For this part of the work we calculated the band gaps of 9 crystals that contain gallium, using RPBE+D3 as implemented in GPAW, and the results are collected in the table below. Structural relaxation had already been carried out with PBEsol before these values were calculated. The mean atomic mass in the table is not a result of the calculations but follows directly from the formula. The band gaps obtained with RPBE+D3 generally fall short of measured values.

| crystal | band gap (eV) | mean atomic mass (u) |
|---|---|---|
| AlGa3As3P (Pm) | 1.07 | 61.49 |
| GaInCu2Te4 (I-4) | 0.32 | 102.75 |
| GaAlAs2 (Pm) | 1.08 | 61.64 |
| AlGa3O6 (Cm) | 2.70 | 33.21 |
| AlGa2P3 (I-4m2) | 1.72 | 43.23 |
| GaSb (zinc blende) | 0.23 | 95.74 |
| GaIn3Sb4 (P3m1) | 0.00 | 112.65 |
| GaSbAs2 (Pm) | 0.00 | 85.33 |
| GaInCu2S4 (I-4) | 0.55 | 54.98 |

On the whole, crystals with a higher mean atomic mass tend to have a smaller band gap, although the trend is not without exceptions. Against this trend, GaInCu2Te4 combines a higher mean atomic mass than GaSbAs2 (102.75 u versus 85.33 u) with a band gap that is larger (0.32 eV versus 0.00 eV).